# Calculated minimum optical phonon frequency and volume per atom of crystals that contain nitrogen

For 11 crystals that contain nitrogen, the table gives the minimum optical phonon frequency and volume per atom. These are calculated values, obtained with PET-MAD-S 1.6 in UPET. Unlike the other columns, the mean atomic mass needs no calculation of this kind, since the formula alone fixes it.

| crystal | structure | mean atomic mass (u) | min. optical phonon at Γ (cm⁻¹) | volume per atom (Å³) |
|---|---|---|---|---|
| Al2Ga2PN3 | Pm | 33.3 | 125.2 | 12.8 |
| HfTiN2 | R3m | 63.6 | 136.6 | 13.3 |
| ZrHfTi2N4 | R-3m | 52.7 | 104.0 | 10.7 |
| ZrNbCN | P4/mmm | 52.5 | 170.8 | 11.8 |
| GeSn5N8 | I-4 | 55.6 | 84.8 | 14.4 |
| Zr2N2O | P2_1/m | 45.3 | -29.1 | 12.8 |
| Ga4B2As3N3 | Cm | 47.3 | -70.4 | 14.9 |
| Hf5GeN8 | I-4 | 76.9 | -58.5 | 12.9 |
| Zr4Nb3N7 | C2/m | 53.0 | 91.9 | 11.6 |
| ZrMoCN | R3m | 53.3 | 141.5 | 11.3 |
| LiScI2N2 | P2_1/c | 55.6 | -114.3 | 28.4 |

As a rule of thumb, a larger volume per atom goes with a lower minimum optical phonon frequency in this table, with some exceptions. One exception: HfTiN2 has a larger volume per atom than Zr4Nb3N7 (13.3 Å³ against 11.6 Å³), while its minimum optical phonon frequency is higher (136.6 cm⁻¹ against 91.9 cm⁻¹). Although Al2Ga2PN3 and Hf5GeN8 are nearly equal in volume per atom, at 12.8 Å³ and 12.9 Å³, they differ clearly in minimum optical phonon frequency, at 125.2 cm⁻¹ and -58.5 cm⁻¹. The volume per atom is largest for LiScI2N2, at 28.4 Å³, and smallest for ZrHfTi2N4, at 10.7 Å³. The table lists the phonon frequencies of the structure. Any frequency shown with a minus sign is in fact imaginary, and its presence means that this form of the structure is not stable.